### Table of formation energy and lattice parameter a, crystals of space group R-3

For 8 crystals of space group R-3, formation energy and lattice parameter a were computed. The method was PBE+D3, and the program was SIESTA. The table shows the results.

```json
[
  {"crystal": "PI3", "formation energy (eV/atom)": -0.63, "a (Å)": 6.964},
  {"crystal": "AsI3", "formation energy (eV/atom)": -0.76, "a (Å)": 7.118},
  {"crystal": "SbI3", "formation energy (eV/atom)": -0.90, "a (Å)": 7.409},
  {"crystal": "BiI3", "formation energy (eV/atom)": -1.00, "a (Å)": 7.529},
  {"crystal": "LiBiO3", "formation energy (eV/atom)": -1.20, "a (Å)": 5.560},
  {"crystal": "ZnSnO3", "formation energy (eV/atom)": -1.57, "a (Å)": 5.396},
  {"crystal": "SiSnPb2O6", "formation energy (eV/atom)": -1.72, "a (Å)": 5.566},
  {"crystal": "AlGaO3", "formation energy (eV/atom)": -2.46, "a (Å)": 4.932}
]
```

Sorted by formation energy, the crystals show a mostly rising lattice parameter a. A crystal with a higher formation energy usually has a larger lattice parameter a. PI3 and BiI3 break the trend. The formation energy is higher for PI3 (−0.63 eV/atom) than for BiI3 (−1.00 eV/atom). The lattice parameter a is smaller for PI3 (6.964 Å) than for BiI3 (7.529 Å).